Below are 12 crystals of space group Imm2 that contain tin. For each, minimum optical phonon frequency and Young's modulus were calculated with MACE-MPA-0, using MACE.

| crystal | min. optical phonon at Γ (cm⁻¹) | Young's modulus (GPa) |
|---|---|---|
| Si2GeSnO8 | 70 | 324.6 |
| V2SiSnO8 | 98 | 264.3 |
| Si4SnPbC4 | 51 | 126.6 |
| GeSn3C2 | 80 | 92.9 |
| Ge9Sn | 59 | 90.8 |
| Si2Ge3Sn | 76 | 79.2 |
| V4GeSnC4 | 44 | 58.6 |
| Si9Sn5 | 17 | 56.2 |
| SiGe5Sn4 | 33 | 53.3 |
| CuAuSn2 | 35 | 51.9 |
| GeSnPb4C4 | 27 | 37.6 |
| Ge3Sn4Pb3 | 14 | 24.5 |

The Young's modulus is highest for Si2GeSnO8 (324.6 GPa) and lowest for Ge3Sn4Pb3 (24.5 GPa). Crystals with a higher minimum optical phonon frequency mostly have a higher Young's modulus as well. Si2Ge3Sn and Si4SnPbC4 break the trend. The minimum optical phonon frequency is higher for Si2Ge3Sn (76 cm⁻¹) than for Si4SnPbC4 (51 cm⁻¹). The Young's modulus is lower for Si2Ge3Sn (79.2 GPa) than for Si4SnPbC4 (126.6 GPa). A further exception follows. GeSn3C2 has a higher minimum optical phonon frequency than Si2GeSnO8 (80 cm⁻¹ against 70 cm⁻¹). Its Young's modulus is lower (92.9 GPa against 324.6 GPa).